For 10 films with (110) faces, the minimum direct gap, surface energy and electron affinity given in the table were obtained from PBEsol calculations performed with Quantum ESPRESSO 7.5.

<table>
<tr><th>crystal</th><th>crystal structure</th><th>film</th><th>minimum direct gap (eV)</th><th>surface energy (J/m²)</th><th>electron affinity (eV)</th></tr>
<tr><td>SnO2(110)</td><td>rutile</td><td>6.8 Å</td><td>1.224</td><td>1.0</td><td>6.572</td></tr>
<tr><td>BP(110)</td><td>zinc blende</td><td>12.8 Å</td><td>1.406</td><td>2.2</td><td>5.196</td></tr>
<tr><td>VGaS4(110)</td><td>Cmcm</td><td>11.3 Å</td><td>0.721</td><td>0.8</td><td>3.817</td></tr>
<tr><td>HfTiO4(110)</td><td>Pmc2_1</td><td>3.6 Å</td><td>3.861</td><td>0.5</td><td>3.610</td></tr>
<tr><td>SrTe(110)</td><td>rock salt</td><td>9.4 Å</td><td>1.837</td><td>0.6</td><td>2.647</td></tr>
<tr><td>SrCaPCl(110)</td><td>P4/mmm</td><td>6.1 Å</td><td>1.028</td><td>0.3</td><td>2.576</td></tr>
<tr><td>CaSe(110)</td><td>rock salt</td><td>8.4 Å</td><td>2.151</td><td>0.9</td><td>2.535</td></tr>
<tr><td>Cs2SiF6(110)</td><td>Fm-3m</td><td>6.3 Å</td><td>6.525</td><td>0.2</td><td>1.367</td></tr>
<tr><td>RbK2Cl3(110)</td><td>I4/mmm</td><td>9.5 Å</td><td>4.899</td><td>0.1</td><td>1.243</td></tr>
<tr><td>CsKF2(110)</td><td>P4/mmm</td><td>8.6 Å</td><td>4.477</td><td>0.1</td><td>0.804</td></tr>
</table>

The electron affinity and the surface energy tend to increase together, so that crystals whose electron affinity is larger mostly show a higher surface energy. This trend does not hold for every pair, however. Of HfTiO4(110) and CaSe(110), HfTiO4(110) has the larger electron affinity (3.610 eV against 2.535 eV), yet its surface energy (0.5 J/m²) is lower than that of CaSe(110) (0.9 J/m²).